**Point defects in crystals that contain nitrogen: calculated maximum atomic spin moment and change in volume per atom**

Here we give the maximum atomic spin moment and change in volume per atom for 8 point defects in crystals that contain nitrogen. These are calculated values, obtained with PBE in VASP.

```json
[
  {"crystal": "AlGaAsN", "crystal structure": "R3m", "defect": "Fe-doped, cell of 28 atoms", "max. spin moment of an atom (μB)": 1.4, "change in volume (%)": -4.425},
  {"crystal": "Ti5CN4", "crystal structure": "I4/m", "defect": "20% Mn", "max. spin moment of an atom (μB)": 3.0, "change in volume (%)": -0.971},
  {"crystal": "Fe3N", "crystal structure": "P6_322", "defect": "16.7% B", "max. spin moment of an atom (μB)": 2.2, "change in volume (%)": 0.753},
  {"crystal": "Mg4TiN4", "crystal structure": "P-43m", "defect": "6.25% C", "max. spin moment of an atom (μB)": 0.3, "change in volume (%)": 1.087},
  {"crystal": "YAlInN3", "crystal structure": "P3m1", "defect": "C-doped, cell of 24 atoms", "max. spin moment of an atom (μB)": 0.2, "change in volume (%)": 1.110},
  {"crystal": "Si3N4", "crystal structure": "I-43d", "defect": "Al-doped, cell of 28 atoms", "max. spin moment of an atom (μB)": 0.1, "change in volume (%)": 1.542},
  {"crystal": "GaAlN2", "crystal structure": "P3m1", "defect": "Cd-doped, cell of 36 atoms", "max. spin moment of an atom (μB)": 0.1, "change in volume (%)": 2.080},
  {"crystal": "AlN", "crystal structure": "wurtzite", "defect": "Sn-doped, cell of 36 atoms", "max. spin moment of an atom (μB)": 0.2, "change in volume (%)": 3.223}
]
```

In this set, a larger change in volume per atom generally comes with a smaller maximum atomic spin moment, although the relation is not strict. Sn-doped AlN goes against the trend when set beside Al-doped Si3N4. Its change in volume per atom is larger, 3.223 % against 1.542 %, while its maximum atomic spin moment is larger, 0.2 μB against 0.1 μB. At the two ends of the change in volume per atom range stand Sn-doped AlN, at the top with 3.223 %, and Fe-doped AlGaAsN, at the bottom with -4.425 %.